**Calculated band gaps of crystals of space group R3m**

For 10 crystals of space group R3m, the band gaps were determined by calculation. The method was PBEsol and the code was CP2K. Prior to these calculations, all structures were relaxed using r2SCAN. Values of the mean atomic mass are derived from the formula rather than from the calculations.

<table>
<tr><th>crystal</th><th>band gap (eV)</th><th>mean atomic mass (u)</th></tr>
<tr><td>Al5B2N7</td><td>2.9</td><td>18.18</td></tr>
<tr><td>Al5B2P7</td><td>1.0</td><td>26.67</td></tr>
<tr><td>Al4B3As6N</td><td>0.0</td><td>43.14</td></tr>
<tr><td>CsKNb2O6</td><td>2.8</td><td>45.38</td></tr>
<tr><td>Al2In3N5</td><td>0.3</td><td>46.85</td></tr>
<tr><td>Al5B2As7</td><td>0.4</td><td>48.64</td></tr>
<tr><td>Ga4Sb2PN</td><td>0.0</td><td>70.92</td></tr>
<tr><td>CaInAsSe</td><td>0.3</td><td>77.20</td></tr>
<tr><td>TaMoSiC</td><td>0.0</td><td>79.25</td></tr>
<tr><td>Hf2PC</td><td>0.0</td><td>99.99</td></tr>
</table>

For Al5B2N7 2.9 eV, Al5B2P7 1.0 eV, Al5B2As7 0.4 eV, where one element moves down its group while the rest of the composition is unchanged, each step lowers the band gap. On the whole, the data show an inverse tendency, with a smaller band gap mostly found alongside a higher mean atomic mass. Al5B2As7 and Al4B3As6N run counter to this tendency. The mean atomic mass of Al5B2As7 (48.64 u) exceeds that of Al4B3As6N (43.14 u), whereas the band gap of Al5B2As7 (0.4 eV) is larger than that of Al4B3As6N (0.0 eV).

It is well established that PBEsol tends to underestimate band gaps relative to experiment. These calculations give no indication of whether each crystal can be synthesised, and some of them have so far been proposed only on paper.